Calculated lattice parameter a and density of crystals with the fcc structure

Listed below are 6 crystals with the fcc structure with their lattice parameter a and density, calculated in VASP at the optB88-vdW level.

```json
[
  {"crystal": "Pb", "a (Å)": 5.02, "density (g/cm³)": 10.91},
  {"crystal": "Au", "a (Å)": 4.16, "density (g/cm³)": 18.18},
  {"crystal": "Ag", "a (Å)": 4.13, "density (g/cm³)": 10.20},
  {"crystal": "W", "a (Å)": 4.04, "density (g/cm³)": 18.54},
  {"crystal": "Pt", "a (Å)": 3.98, "density (g/cm³)": 20.54},
  {"crystal": "Ni", "a (Å)": 3.51, "density (g/cm³)": 9.02}
]
```

The table shows no clear relation between the lattice parameter a and the density. Pb shows the largest lattice parameter a in the table, 5.02 Å. The smallest lattice parameter a, 3.51 Å, belongs to Ni.